**Properties of crystals of space group Imm2: mean nearest-neighbour distance and density**

This table gives calculated mean nearest-neighbour distance and density for 17 crystals of space group Imm2. The calculations used PBE and were run in CP2K. Values of the mean atomic mass come from the chemical formula alone and are not outputs of the calculations.

| crystal | mean nearest-neighbour distance (Å) | mean atomic mass (u) | density (g/cm³) |
|---|---|---|---|
| Si5Ge | 2.373 | 35.51 | 2.8 |
| Si2SnC3 | 1.841 | 35.15 | 3.9 |
| AlInSbAs3 | 2.627 | 81.39 | 4.6 |
| ZrSi4SnC4 | 2.055 | 37.03 | 4.6 |
| KYCuO3 | 2.081 | 39.92 | 4.8 |
| AlIn2As3 | 2.550 | 80.23 | 4.8 |
| Cd3Se2S | 2.615 | 87.87 | 5.1 |
| Ge5C | 2.189 | 62.53 | 5.3 |
| Ga2In3As2N3 | 2.252 | 67.58 | 6.0 |
| Cd6SiGeO2 | 2.469 | 80.72 | 6.7 |
| HfSiGeSnO8 | 1.887 | 43.83 | 6.7 |
| ZnHg2Te3 | 2.760 | 141.56 | 6.8 |
| LuScInN3 | 2.299 | 62.79 | 8.2 |
| TaNbC2 | 2.273 | 74.47 | 10.6 |
| AlWMo | 2.672 | 102.26 | 10.8 |
| Lu3PdPt2Bi3 | 2.881 | 183.16 | 12.2 |
| Lu3NiPt2Bi3 | 2.825 | 177.86 | 12.2 |

Averaged over the 3 crystals that contain lutetium, the density is 10.9 g/cm³. The remaining crystals give a mean of 6.0 g/cm³. Crystals with a higher mean atomic mass generally have a higher density as well. Compared with HfSiGeSnO8, AlInSbAs3 has a higher mean atomic mass (81.39 u versus 43.83 u) but a lower density (4.6 g/cm³ versus 6.7 g/cm³), contrary to the general pattern. The lower density of AlInSbAs3 compared with HfSiGeSnO8 comes entirely from volume. Each atom of AlInSbAs3 occupies 29.52 Å³, against 10.81 Å³ in HfSiGeSnO8, which more than offsets the heavier atoms of AlInSbAs3. The comparison of Cd3Se2S with LuScInN3 also runs against the tendency. With a mean atomic mass of 87.87 u, compared with 62.79 u for LuScInN3, Cd3Se2S has the higher mean atomic mass of the two, but its density is lower: 5.1 g/cm³ against 8.2 g/cm³. Volume per atom explains why Cd3Se2S is less dense than LuScInN3 even with heavier atoms. The values are 28.69 Å³ for Cd3Se2S and 12.79 Å³ for LuScInN3.

Calculations with PBE generally give slightly larger volumes than measurement, and hence slightly lower densities.